Calculations with PBE in VASP gave the volume per atom and density of 9 crystals of space group P-6m2 that contain oxygen. The table shows the results. The mean atomic mass comes from the chemical formula, not from the calculations.

```
crystal   volume per atom (Å³)  mean atomic mass (u)  density (g/cm³)
InCuO                     15.4                 64.79              7.0
Ta2Bi2O                   21.5                159.17             12.3
Al2PO                     13.8                 25.23              3.0
Ti5N2O3                    9.8                 31.53              5.3
BaZrO3                    24.0                 55.31              3.8
TaBiO                     17.8                135.31             12.6
SrAlO                     20.2                 43.53              3.6
SrFeO4                    11.7                 34.58              4.9
Zn2Ga2O3                  14.3                 45.46              5.3
```

Crystals with a larger volume per atom mostly have a higher mean atomic mass as well. BaZrO3 and TaBiO go against this trend. BaZrO3 has the larger volume per atom of the two, 24.0 Å³ against 17.8 Å³. Yet its mean atomic mass is lower: 55.31 u against 135.31 u. SrAlO and InCuO also break the trend. SrAlO has the larger volume per atom, 20.2 Å³ compared with 15.4 Å³. But its mean atomic mass, 43.53 u, is lower than the 64.79 u of InCuO. Of all crystals here, BaZrO3 has the largest volume per atom, with 24.0 Å³. At the other end is Ti5N2O3, with 9.8 Å³.